# Table of maximum atomic spin moment and density of states near the Fermi level for films that contain chromium

This entry covers 6 films that contain chromium. Their maximum atomic spin moment and density of states near the Fermi level come from vdW-DF-cx calculations run in SIESTA. The crystal structures were relaxed with PBEsol before these calculations.

| crystal | crystal structure | film | max. spin moment of an atom (μB) | DOS within 0.2 eV of the Fermi level (states/eV per atom) |
|---|---|---|---|---|
| VCrSe2(10-10) | P-3m1 | 6.3 Å | 3.3 | 0.80 |
| CrAgTeSe(11-20) | R3m | 8.6 Å | 3.2 | 0.45 |
| Nb4CrN5(001) | I4/mmm | 11.0 Å | 2.6 | 0.49 |
| CrAg2O2(10-10) | – | 10 Å, Ag at the surface | 2.6 | 0.30 |
| Cr2Ag3AuO4(10-10) | – | 10 Å, Au at the surface | 2.6 | 0.29 |
| Nb5Mn3Cr2(010) | – | 11 Å, Cr at the surface | 1.5 | 1.09 |

The maximum atomic spin moment ranges from 1.5 μB for Nb5Mn3Cr2(010) up to 3.3 μB for VCrSe2(10-10). The maximum atomic spin moment does not follow the density of states near the Fermi level in any clear way here.